Calculated mean nearest-neighbour distance, layer spacing and energy above the bulk, sheets that contain tungsten

Calculations with PBE+D3(BJ) in the unnamed code gave the mean nearest-neighbour distance, layer spacing and energy above the bulk of 10 sheets that contain tungsten, which are listed in the table.

```
crystal         form  mean nearest-neighbour distance (Å)  layer spacing (Å)  energy above the bulk (J/m²)
Re2WMo2S10  2 layers                               2.3812              6.016                           0.5
WMo2S6      2 layers                               2.4029              6.033                           0.6
WTe2        2 layers                               2.7471              6.871                           0.6
WMoS4       4 layers                               2.4026              6.031                           0.6
Cu2WP2Cl2   2 layers                               2.2741              5.128                           0.5
WSeS        5 layers                               2.4524              6.242                           0.6
WSe2        4 layers                               2.5348              6.422                           0.6
NbWSeS3     2 layers                               2.4396              5.999                           0.6
WMoO4       2 layers                               2.0304              5.019                           0.5
WS2         3 layers                               2.4085              6.081                           0.6
```

Where the layer spacing was larger, the mean nearest-neighbour distance was mostly larger too. An example that did not follow was WMo2S6 against NbWSeS3. The layer spacing was 6.033 Å for WMo2S6 and 5.999 Å for NbWSeS3, yet the mean nearest-neighbour distance of WMo2S6 (2.4029 Å) was smaller than that of NbWSeS3 (2.4396 Å). WTe2 came out with the largest mean nearest-neighbour distance (2.7471 Å), while WMoO4 had the smallest (2.0304 Å).